## Computed density and minimum direct gap of crystals of space group P-3m1

The following table covers 6 crystals of space group P-3m1 and gives their density and minimum direct gap as calculated with PBEsol in the unnamed plane-wave code.

| crystal | density (g/cm³) | minimum direct gap (eV) |
|---|---|---|
| La2O3 | 6.78 | 3.9 |
| In2O3 | 7.47 | 0.7 |
| Ge2Sb2Te5 | 6.54 | 0.1 |
| BaCd2P2 | 5.71 | 0.8 |
| CaMg2Bi2 | 5.70 | 0.5 |
| Mg3Sb2 | 4.08 | 1.1 |

The density ranges from 4.08 g/cm³ for Mg3Sb2 up to 7.47 g/cm³ for In2O3. The minimum direct gap gives no useful indication of the density here.